**Calculated maximum shift of a host atom, outward shift of the neighbours and defect formation energy for point defects in crystals that contain nitrogen**

For 17 point defects in crystals that contain nitrogen, the maximum shift of a host atom, outward shift of the neighbours and defect formation energy given here were computed with PET-OMat-S, using UPET.

| crystal | crystal structure | defect | max. shift of a host atom (Å) | mean outward shift of neighbours (Å) | defect formation energy (eV) |
|---|---|---|---|---|---|
| AlGaAsN | P3m1 | Ga vacancy (4-fold site), cell of 31 atoms | 0.395 | 0.38 | 0.35 |
| FeN | I-4m2 | Fe vacancy, +2.4% biaxial strain in the (001) plane, cell of 31 atoms | 0.283 | 0.28 | 1.80 |
| GaIn7N8 | P3m1 | In vacancy (site 5 of 7), cell of 47 atoms | 0.245 | 0.23 | 5.87 |
| Al4PN3 | P3m1 | Al vacancy (site 3 of 4), cell of 31 atoms | 0.239 | 0.17 | 4.95 |
| Al2GaN3 | Cm | Ga vacancy (site 2 of 2), cell of 23 atoms | 0.176 | 0.14 | 7.25 |
| Sc3InN4 | Pm-3m | Sc vacancy, cell of 31 atoms | 0.143 | 0.14 | 8.56 |
| Ta2Nb2CN3 | P3m1 | Ta vacancy (next to 6 N), cell of 31 atoms | 0.129 | 0.10 | 3.66 |
| HfSi4GeN8 | I-4 | Ge-on-Si antisite, cell of 28 atoms | 0.115 | 0.10 | 2.39 |
| HfTi2CN2 | Imm2 | N vacancy (site 2 of 2), cell of 29 atoms | 0.089 | 0.07 | 2.76 |
| Al5GaN6 | R3 | Ga-on-Al antisite (site 3 of 3), cell of 48 atoms | 0.061 | 0.05 | 1.94 |
| TiMoN2 | C2/m | Mo vacancy (site 3 of 3), cell of 31 atoms | 0.174 | 0.04 | 1.17 |
| Nb3CN2 | Immm | Nb vacancy (site 1 of 2), cell of 29 atoms | 0.227 | 0.04 | 1.69 |
| Ta4CN | P-3m1 | C vacancy, cell of 23 atoms | 0.036 | 0.02 | 2.70 |
| ZrHfN2 | P-6m2 | N vacancy, cell of 35 atoms | 0.064 | 0.02 | 3.43 |
| Sc2AlInN4 | P3m1 | N vacancy (next to 1 Al and 3 Sc), cell of 31 atoms | 0.098 | -0.02 | 3.41 |
| AlGa5N6 | Cm | Al-on-Ga antisite (site 1 of 5), cell of 24 atoms | 0.054 | -0.05 | -1.88 |
| GaInN2 | P3m1 | N vacancy (next to 1 Ga and 3 In), cell of 35 atoms | 0.193 | -0.07 | 0.98 |

Crystals with a larger maximum shift of a host atom tend to have a larger outward shift of the neighbours as well, though the trend is not strict. Not every pair follows it, however. For the N vacancy in GaInN2 the maximum shift of a host atom is 0.193 Å and for the N vacancy in HfTi2CN2 it is 0.089 Å, so the N vacancy in GaInN2 has the larger maximum shift of a host atom, but its outward shift of the neighbours of -0.07 Å is smaller than the 0.07 Å found for the N vacancy in HfTi2CN2. No crystal here exceeds the Ga vacancy in AlGaAsN in maximum shift of a host atom, and none falls below the C vacancy in Ta4CN, whose value of 0.036 Å compares with 0.395 Å for the Ga vacancy in AlGaAsN. Averaged over the 3 crystals that contain hafnium, the maximum shift of a host atom is 0.089 Å, against 0.175 Å for the rest. Defects here carry no charge, and their energies are taken relative to the pure elements with which atoms are exchanged.